VASP calculations with HSE06 supplied the electron affinity, ionisation energy and minimum direct gap of the 8 films with (110) faces tabulated below. The crystal structures had been relaxed with r2SCAN before these calculations.

| crystal | crystal structure | film | electron affinity (eV) | ionisation energy (eV) | minimum direct gap (eV) |
|---|---|---|---|---|---|
| ThSiO4(110) | I4_1/amd | 7.6 Å | 2.4 | 8.0 | 5.672 |
| TiO2(110) | rutile | 6.5 Å | 4.6 | 8.5 | 3.943 |
| CuBr(110) | zinc blende | 6.1 Å | 3.9 | 6.3 | 2.732 |
| InAgSe2(110) | I-42d | 6.4 Å | 4.0 | 6.3 | 2.303 |
| ZnO(110) | rock salt | 12.1 Å | 4.5 | 6.2 | 1.647 |
| ScInN2(110) | P4/mmm | 9.1 Å | 3.4 | 4.2 | 1.494 |
| Ag2O3(110) | Fdd2 | 12.1 Å | 6.1 | 7.0 | 0.952 |
| HfNiGe(110) | half-Heusler | 12.3 Å | 3.8 | 4.2 | 0.639 |

Averaged over the 4 crystals that contain oxygen, the ionisation energy is 7.4 eV, against 5.2 eV for the rest. The minimum direct gap and the ionisation energy mostly rise together in this table. Compared with Ag2O3(110), ZnO(110) has a larger minimum direct gap, 1.647 eV against 0.952 eV. Even so, its ionisation energy of 6.2 eV is lower than that of Ag2O3(110), 7.0 eV.